This table collects calculated work function, surface energy and mean nearest-neighbour distance for 10 films that contain silver, obtained with r2SCAN in the unnamed plane-wave code.

| crystal | crystal structure | film | work function (eV) | surface energy (J/m²) | mean nearest-neighbour distance (Å) |
|---|---|---|---|---|---|
| AlAgO2(10-10) | R-3m | 6.7 Å | 5.42 | 2.65 | 1.90 |
| CrAg2O2(10-10) | P-3m1 | 7.6 Å | 4.63 | 1.21 | 2.04 |
| AlCoAg(110) | I4mm | 10.2 Å | 4.66 | 1.69 | 2.46 |
| ScAgGe(10-10) | P-62m | 3.9 Å | 3.96 | 1.43 | 2.66 |
| CuAgSn(001) | I4/mmm | 12.8 Å | 4.36 | 0.51 | 2.70 |
| CuAg2Sn(100) | Pmn2_1 | 6.9 Å | 4.48 | 0.76 | 2.79 |
| Al3Ag(001) | P2/c | 12.1 Å | 4.07 | 0.79 | 2.80 |
| Ti3Ag(111) | Cu3Au type | 7.0 Å | 4.27 | 1.87 | 2.85 |
| In2Ag(101) | I4/mcm | 13.4 Å | 4.10 | 0.53 | 2.88 |
| ZrAg(001) | P4/nmm | 6.5 Å | 3.90 | 2.61 | 2.88 |

Where the mean nearest-neighbour distance is larger, the work function is usually smaller. The tendency does not hold for Ti3Ag(111) and ScAgGe(10-10). With 2.85 Å against 2.66 Å, Ti3Ag(111) leads in mean nearest-neighbour distance, while its work function of 4.27 eV is larger than the 3.96 eV of ScAgGe(10-10). Of all entries, AlAgO2(10-10) has the largest work function, 5.42 eV, and ZrAg(001) the smallest, 3.90 eV. Averaged over the 3 crystals that contain aluminium, the work function is 4.72 eV, compared with 4.24 eV for the rest.